## Crystals that contain gold and their net spin moments per atom

We calculate the net spin moments per atom of 10 crystals that contain gold with LDA (VWN) in FLEUR, and the following table reports the results. A relaxation with LDA precedes these calculations and fixes the crystal structures. The formula of each crystal fixes its mean atomic mass, so this column is not a computed result.

```
crystal,structure,net moment per atom (μB),mean atomic mass (u)
NiAu2Pt,P-6m2,0.087,161.93
Fe3Au5,P2/m,1.052,144.05
Fe3NiAu4,P2/m,1.070,126.76
Fe3Ni2Au3,P2/m,1.115,109.48
Mn2AuPd,Heusler,2.047,103.32
Fe3Ni3Au2,P2/m,1.203,92.19
Mn2CoAuO4,Pmmm,1.141,53.72
Mn2NiAuO4,Pmmm,1.108,53.69
VMn2AuO4,Pmmm,1.317,52.72
TiMn2AuO4,Pmmm,1.165,52.34
```

Among these crystals, Mn2AuPd has the largest net spin moment per atom, 2.047 μB, and NiAu2Pt the smallest, 0.087 μB. On the whole, the mean atomic mass falls as the net spin moment per atom rises, although the trend admits exceptions. Mn2AuPd and Mn2NiAuO4 depart from the trend. With a net spin moment per atom of 2.047 μB, Mn2AuPd exceeds Mn2NiAuO4 (1.108 μB), yet the mean atomic mass of Mn2AuPd, 103.32 u, is higher than that of Mn2NiAuO4, 53.69 u. The net spin moment per atom hardly separates Fe3Ni2Au3 from Mn2NiAuO4 (1.115 μB against 1.108 μB), but the mean atomic mass does: 109.48 u for Fe3Ni2Au3, 53.69 u for Mn2NiAuO4.